This table collects the calculated surface energy, band gap and ionisation energy of 11 films that contain chlorine. All values come from PBEsol calculations carried out in the unnamed plane-wave code.

\begin{tabular}{lrrrrr}
\hline
crystal & crystal structure & film & surface energy (J/m²) & band gap (eV) & ionisation energy (eV) \\
\hline
CdHClO(11-20) & P6\_3mc & 5.5 Å & 0.44 & 2.881 & 7.4 \\
Li2BrCl(11-20) & P3m1 & 16.0 Å & 0.19 & 5.161 & 7.2 \\
GaCl2(001) & Pnna & 9.5 Å & 0.04 & 3.702 & 7.0 \\
KNa2Cl3(010) & Immm & 14.8 Å & 0.13 & 4.932 & 6.4 \\
Ca2BrCl3(11-20) & P-6m2 & 7.1 Å & 0.13 & 4.221 & 6.3 \\
SrCl2(110) & fluorite & 7.3 Å & 0.33 & 4.407 & 6.0 \\
CsCl(110) & CsCl type & 14.4 Å & 0.17 & 4.510 & 5.5 \\
LiCuBrCl(11-20) & P3m1 & 5.8 Å & 0.08 & 2.526 & 5.4 \\
Na2MnCl4(010) & Pbam & 17.6 Å & 0.26 & 1.819 & 5.2 \\
Zn6As3BrCl2(10-10) & P31m & 18.5 Å & 0.11 & 0.222 & 4.7 \\
Sr2FeClO3(100) & P4/nmm & 3.9 Å & 0.69 & 0.599 & 4.5 \\
\hline
\end{tabular}

No clear pattern links the surface energy to the ionisation energy in these data.